**Elastic constant C11, volume per atom and elastic constant C44 for crystals that contain magnesium**

The data cover 12 crystals that contain magnesium. Their elastic constant C11, volume per atom and elastic constant C44 were computed in SevenNet 0.13.0 at the SevenNet-0 level.

| crystal | C11 (GPa) | volume per atom (Å³) | C44 (GPa) |
|---|---|---|---|
| Mg4OF6 (P4_2/nmc) | 147.99 | 10.73 | 18.14 |
| LiMg2Co3O8 (R3m) | 153.99 | 9.97 | 30.90 |
| MgSc2N2F2 (F-43m) | 126.17 | 13.70 | 36.58 |
| MgZn5Cd2Se8 (P3m1) | 73.59 | 25.59 | 14.35 |
| MgZn2CdS4 (P3m1) | 89.97 | 22.38 | 19.64 |
| MgZn5Cd2S8 (P3m1) | 94.22 | 22.01 | 19.82 |
| Mg6ZnO7 (I4/mmm) | 264.44 | 9.72 | 99.45 |
| Mg2TeS (P3m1) | 67.28 | 28.38 | 13.63 |
| MgCu3O4 (P3m1) | 155.65 | 11.79 | 16.69 |
| MgZnIn4N4F4 (F-43m) | 105.90 | 14.63 | 32.22 |
| MgAl4CuO8 (F-43m) | 235.92 | 9.74 | 103.05 |
| MgCuO2 (P-6m2) | 129.16 | 11.28 | 63.76 |

Among these crystals, the volume per atom is largest for Mg2TeS (28.38 Å³). It is smallest for Mg6ZnO7 (9.72 Å³). The volume per atom mostly falls as the elastic constant C11 rises. Crystals with a higher elastic constant C11 usually show a smaller volume per atom. MgCu3O4 and Mg4OF6 form an exception. The elastic constant C11 of MgCu3O4 is 155.65 GPa, against 147.99 GPa for Mg4OF6. The volume per atom of MgCu3O4 is 11.79 Å³, which is larger than the 10.73 Å³ of Mg4OF6. For the 3 crystals that contain sulfur, the volume per atom averages 24.26 Å³. For all others it averages 13.02 Å³.